Calculations with LDA in VASP 6.6.1 supplied the minimum direct gap and effective electron mass for the 7 crystals of three elements listed here. The atomic positions and cell shapes come from a prior relaxation at the r2SCAN level. No calculation was needed for the mean atomic mass, which is fixed by the composition of each crystal.

| crystal | structure | minimum direct gap (eV) | electron mass (mₑ) | mean atomic mass (u) |
|---|---|---|---|---|
| Pb2SeS | P3m1 | 1.12 | 0.3 | 131 |
| Tl2SeBr6 | Fm-3m | 1.87 | 0.3 | 107 |
| Sn2SeS3 | Imm2 | 0.62 | 0.4 | 69 |
| ZrSiC2 | P3m1 | 0.92 | 0.7 | 36 |
| SiGeO4 | P6_3mc | 4.30 | 0.5 | 27 |
| NaScF4 | P-6 | 5.97 | 8.1 | 24 |
| GeC3O8 | C2 | 4.26 | 0.9 | 20 |

As a rule, though not without exceptions, the mean atomic mass falls as the effective electron mass rises. The tendency does not hold everywhere. For ZrSiC2, the effective electron mass is 0.7 mₑ, above the 0.5 mₑ of SiGeO4, but the mean atomic mass of ZrSiC2, 36 u, is higher than that of SiGeO4, 27 u.